The table lists 6 films that contain vanadium with their net spin moment per atom and work function. All values were calculated with PBE in CP2K. Before these calculations, the structures had been relaxed with PBEsol.

| crystal | crystal structure | film | net moment per atom (μB) | work function (eV) |
|---|---|---|---|---|
| VO2(001) | P4_2/mnm | 4.2 Å | 0.11 | 4.9 |
| VNiSi(110) | half-Heusler | 9.6 Å | 0.00 | 4.7 |
| Hf3V2Ni5Si5(110) | – | 10 Å, V at the surface | 0.14 | 4.6 |
| VWSi4(0001) | – | 9 Å, V at the surface | 0.16 | 4.3 |
| V2Mn5Fe3B10(100) | – | 7 Å, V at the surface | 0.84 | 4.3 |
| VNi4Si2Ge(100) | – | 9 Å, V at the surface | 0.26 | 4.2 |

V2Mn5Fe3B10(100) has the largest net spin moment per atom in the table, 0.84 μB. VNiSi(110) has the smallest, 0.00 μB. As a tendency, the net spin moment per atom is smaller in crystals whose work function is larger. VO2(001) and VNiSi(110) go against this. VO2(001) has a larger work function (4.9 eV against 4.7 eV), yet its net spin moment per atom is larger (0.11 μB against 0.00 μB).